### Crystals of space group P-4m2: densities of states near the Fermi level

Quantum ESPRESSO 7.5 calculations at the WC level provide the densities of states near the Fermi level listed here for 8 crystals of space group P-4m2. PBEsol was used beforehand to relax the crystal structures. Mean atomic masses in the table follow from the formulas and are not results of the calculations.

```
crystal   DOS within 0.2 eV of the Fermi level (states/eV per atom)  mean atomic mass (u)
Li2VSe2                                                       0.435                  44.6
Li2CoSe2                                                      0.543                  46.2
KVCuN2                                                        0.384                  36.3
TiNbO4                                                        0.704                  34.1
Li2CrSe2                                                      0.411                  44.8
ZrNbO4                                                        0.626                  41.4
Ni2NCl                                                        0.504                  41.7
Ni2BrN                                                        0.705                  52.8
```

With 0.705 states/eV per atom, Ni2BrN has the highest density of states near the Fermi level listed, while KVCuN2 has the lowest at 0.384 states/eV per atom. For this set of crystals, density of states near the Fermi level and mean atomic mass vary without any clear connection. Density of states near the Fermi level averages 0.463 states/eV per atom among the 3 crystals that contain selenium and 0.585 states/eV per atom among the others. TiNbO4 and Ni2BrN have nearly the same density of states near the Fermi level (0.704 states/eV per atom and 0.705 states/eV per atom) but clearly different mean atomic mass, 34.1 u against 52.8 u.